The table below collects the change in volume per atom, gap between filled and empty levels and distance to the site's neighbours of 8 point defects in crystals that contain oxygen, all of which were calculated at the r2SCAN+D4 level with the unnamed plane-wave code.

```json
[
  {"crystal": "SiO2", "crystal structure": "P4_12_12", "defect": "C-doped, cell of 48 atoms", "change in volume (%)": -4.906, "gap between filled and empty levels (eV)": 6.39, "mean distance to neighbours (Å)": 1.39},
  {"crystal": "Zn3AlInO6", "crystal structure": "R3m", "defect": "Ga-doped, cell of 44 atoms", "change in volume (%)": 0.585, "gap between filled and empty levels (eV)": 0.00, "mean distance to neighbours (Å)": 1.88},
  {"crystal": "ZnO", "crystal structure": "wurtzite", "defect": "12.5% Mg", "change in volume (%)": -0.026, "gap between filled and empty levels (eV)": 1.56, "mean distance to neighbours (Å)": 1.96},
  {"crystal": "Ag2O3", "crystal structure": "Fdd2", "defect": "8.33% In", "change in volume (%)": 0.497, "gap between filled and empty levels (eV)": 0.62, "mean distance to neighbours (Å)": 2.14},
  {"crystal": "Mg2ZnO3", "crystal structure": "P-3m1", "defect": "In-doped, cell of 54 atoms", "change in volume (%)": 2.473, "gap between filled and empty levels (eV)": 0.00, "mean distance to neighbours (Å)": 2.19},
  {"crystal": "MgO", "crystal structure": "rock salt", "defect": "P-doped, cell of 32 atoms", "change in volume (%)": 7.275, "gap between filled and empty levels (eV)": 0.00, "mean distance to neighbours (Å)": 2.33},
  {"crystal": "NaHO", "crystal structure": "P2_1/m", "defect": "Sr-doped, cell of 48 atoms", "change in volume (%)": 8.703, "gap between filled and empty levels (eV)": 0.00, "mean distance to neighbours (Å)": 2.66},
  {"crystal": "Na3ClO", "crystal structure": "Pm-3m", "defect": "Br-doped, cell of 40 atoms", "change in volume (%)": 0.585, "gap between filled and empty levels (eV)": 2.75, "mean distance to neighbours (Å)": 3.18}
]
```

Taken together, the entries show the gap between filled and empty levels falling as the change in volume per atom grows in most cases, so that a larger change in volume per atom mostly goes with a smaller gap between filled and empty levels. One pair that goes against it is Br-doped Na3ClO and Ag2O3 with 8.33% In. Although Br-doped Na3ClO has the larger change in volume per atom, 0.585 % compared with 0.497 %, its gap between filled and empty levels of 2.75 eV is larger than the 0.62 eV of Ag2O3 with 8.33% In.